### Crystals that contain oxygen compared by electronic permittivity and minimum direct gap

Using VASP and PBEsol, the electronic permittivity and minimum direct gap were calculated for 12 crystals that contain oxygen, as listed in the table below. Unlike the other columns, the mean atomic mass is not computed but simply read off from the formula.

| crystal | structure | electronic relative permittivity | minimum direct gap (eV) | mean atomic mass (u) |
|---|---|---|---|---|
| Na2ScH4ClO4 | P4/nmm | 2.575 | 4.5 | 16 |
| AlNO4 | P2_1 | 2.735 | 5.6 | 17 |
| TiC2O6 | C222 | 3.916 | 2.9 | 19 |
| VAlO4 | I4_1/a | 5.686 | 2.0 | 24 |
| NaTi2BiO6 | P4mm | 5.840 | 2.4 | 42 |
| LiTaO3 | P4/mbm | 5.463 | 2.7 | 47 |
| MgZnW2O8 | P2 | 4.938 | 3.1 | 49 |
| LuAlO3 | P3m1 | 3.906 | 3.2 | 50 |
| Sr2ZrHfO6 | Fm-3m | 4.536 | 3.5 | 54 |
| Mg2Pt3O8 | R-3m | 5.869 | 1.8 | 59 |
| HfSnO4 | I4_1/a | 5.077 | 3.1 | 60 |
| SnPbO3 | R3m | 5.774 | 2.2 | 75 |

The minimum direct gap ranges from 1.8 eV for Mg2Pt3O8 up to 5.6 eV for AlNO4. Crystals with a higher electronic permittivity mostly have a smaller minimum direct gap. NaTi2BiO6 and VAlO4 go against this: NaTi2BiO6 has an electronic permittivity of 5.840 and VAlO4 one of 5.686, but the minimum direct gap is 2.4 eV for NaTi2BiO6 and 2.0 eV for VAlO4, so that of NaTi2BiO6 is larger.